# Films with (110) faces compared by electron affinity and band gap

In this section we look at 7 films with (110) faces, whose electron affinity and band gap were calculated with HSE06@PBE in GPAW and are given in the table below. Before these calculations were made, the crystal structures had been relaxed with a different method, LDA.

```json
[
  {"crystal": "AgGaS2(110)", "crystal structure": "I-42d", "film": "7.9 Å", "electron affinity (eV)": 3.9, "band gap (eV)": 2.864},
  {"crystal": "AlN(110)", "crystal structure": "zinc blende", "film": "4.6 Å", "electron affinity (eV)": 3.1, "band gap (eV)": 2.902},
  {"crystal": "Na2S(110)", "crystal structure": "antifluorite", "film": "6.8 Å", "electron affinity (eV)": 2.2, "band gap (eV)": 3.052},
  {"crystal": "In2Si2O7(110)", "crystal structure": "C2/m", "film": "5.1 Å", "electron affinity (eV)": 4.5, "band gap (eV)": 4.134},
  {"crystal": "ZrO2(110)", "crystal structure": "I4_1/amd", "film": "4.2 Å", "electron affinity (eV)": 1.7, "band gap (eV)": 4.768},
  {"crystal": "GaPO4(110)", "crystal structure": "C222_1", "film": "9.7 Å", "electron affinity (eV)": 3.4, "band gap (eV)": 5.970},
  {"crystal": "SiO2(110)", "crystal structure": "rutile", "film": "5.9 Å", "electron affinity (eV)": 3.3, "band gap (eV)": 6.208}
]
```

Of the crystals in the table, In2Si2O7(110) has the largest electron affinity, 4.5 eV, and ZrO2(110) the smallest, 1.7 eV. The band gap does not appear to follow the electron affinity in any clear way across this table.